## Crystals with the rock-salt structure and their band gaps

For 10 crystals with the rock-salt structure, we calculated the band gaps with PW91+SOC, running FLEUR. Here is what came out. For the geometry, we relied on structures relaxed earlier with PBEsol. The mean atomic mass is not a calculated result. It follows directly from the formula.

| crystal | band gap (eV) | mean atomic mass (u) |
|---|---|---|
| AgI | 0.22 | 117.4 |
| AgBr | 0.56 | 93.9 |
| LaS | 0.00 | 85.5 |
| KI | 3.73 | 83.0 |
| AgCl | 0.85 | 71.7 |
| AgF | 0.00 | 63.4 |
| YS | 0.00 | 60.5 |
| ScS | 0.00 | 38.5 |
| CaS | 2.26 | 36.1 |
| KF | 6.36 | 29.0 |

Put side by side, the band gap and mean atomic mass values show no clear pattern. For AgF 0.00 eV, AgCl 0.85 eV, AgBr 0.56 eV, AgI 0.22 eV, with one element swapped for the next one down the group, the band gap changes direction along the way.